## Calculated mean nearest-neighbour distance and surface energy of films that contain aluminium

Below are calculated values for 17 films that contain aluminium. The table gives the mean nearest-neighbour distance and surface energy, computed with MACE-MPA-0+D3(BJ) in MACE 0.3.16.

```
crystal          crystal structure    film  mean nearest-neighbour distance (Å)  surface energy (J/m²)
Al2InSbAs2(100)               Imm2   6.3 Å                                2.509                   0.70
Al4SbAs3(010)                   Cm  10.3 Å                                2.455                   0.83
Al3P2N(11-20)                 P3m1   7.2 Å                                2.086                   0.80
Al4GaP5(100)                 I-4m2   5.8 Å                                2.314                   1.08
Al2SbP(11-20)                 P3m1  12.3 Å                                2.418                   0.65
AlAs(11-20)               wurtzite   6.0 Å                                2.433                   0.82
Al4GaSb5(010)                 Imm2  10.9 Å                                2.638                   0.75
Al2GaSb3(11-20)               P3m1   6.6 Å                                2.635                   0.68
Al2TeC(11-20)                  R3m   5.4 Å                                2.093                   0.86
AlGaO3(0001)                   R-3  17.9 Å                                1.873                   1.43
AlInO3(11-20)                  R3c  10.3 Å                                1.919                   1.61
Al3SbAsP(010)                   Cm   6.1 Å                                2.393                   0.84
Al4GaAs5(100)                  I-4  13.5 Å                                2.462                   1.35
TaAlN2O(010)                    Cc   6.1 Å                                1.792                   1.61
ScAlCu2O4(010)                C2/m   6.1 Å                                1.852                   1.25
Al5As3P2(11-20)                R3m   7.9 Å                                2.376                   0.94
Al4GeO8(001)                  C2/m   7.6 Å                                1.790                   1.48
```

At the top of the range in mean nearest-neighbour distance is Al4GaSb5(010), with 2.638 Å. At the bottom is Al4GeO8(001), with 1.790 Å. In general, a larger mean nearest-neighbour distance goes with a lower surface energy. Compare Al4GaAs5(100) with Al3P2N(11-20). The mean nearest-neighbour distance is 2.462 Å for Al4GaAs5(100) and 2.086 Å for Al3P2N(11-20). The surface energy is 1.35 J/m² for Al4GaAs5(100) and 0.80 J/m² for Al3P2N(11-20), so it is higher for the crystal with the larger mean nearest-neighbour distance. Al4SbAs3(010) and Al4GaAs5(100) have nearly the same mean nearest-neighbour distance, 2.455 Å and 2.462 Å. Their surface energies differ clearly, with 0.83 J/m² against 1.35 J/m².